For 10 crystals that contain lead, I calculated Poisson's ratio and formation energy with PBEsol in VASP, and the table collects them. Mean atomic masses are taken from the formulas rather than calculated.

| crystal | Poisson's ratio | formation energy (eV/atom) | mean atomic mass (u) |
|---|---|---|---|
| Sn3PbTe4 (Pm-3m) | 0.238 | −0.306 | 134.22 |
| Pb4Te3Se (Pm-3m) | 0.256 | −0.389 | 161.32 |
| Sr3PbTe4 (Pm-3m) | 0.262 | −1.381 | 122.56 |
| SnPbSe2 (P4/mmm) | 0.271 | −0.488 | 120.96 |
| SnPb3S4 (Cmmm) | 0.271 | −0.525 | 108.57 |
| Nb4Co4SnPb3 (P-43m) | 0.310 | −0.104 | 112.31 |
| CuPbO2 (P4/mmm) | 0.325 | −0.790 | 75.69 |
| SrPbO3 (Imma) | 0.330 | −1.818 | 68.56 |
| ZnPbSe2 (R-3m) | 0.342 | −0.442 | 107.63 |
| CaPbCl4 (R-3m) | 0.362 | −1.799 | 64.85 |

CaPbCl4 has the highest Poisson's ratio here (0.362), and Sn3PbTe4 the lowest (0.238). Crystals with a higher mean atomic mass mostly have a lower Poisson's ratio, though not in every case. Compare Pb4Te3Se with Sn3PbTe4: Pb4Te3Se has the higher mean atomic mass, 161.32 u against 134.22 u, while its Poisson's ratio of 0.256 is higher than the 0.238 of Sn3PbTe4. Between SnPb3S4 and ZnPbSe2 there is little difference in mean atomic mass (108.57 u vs. 107.63 u), but a clear one in Poisson's ratio (0.271 vs. 0.342).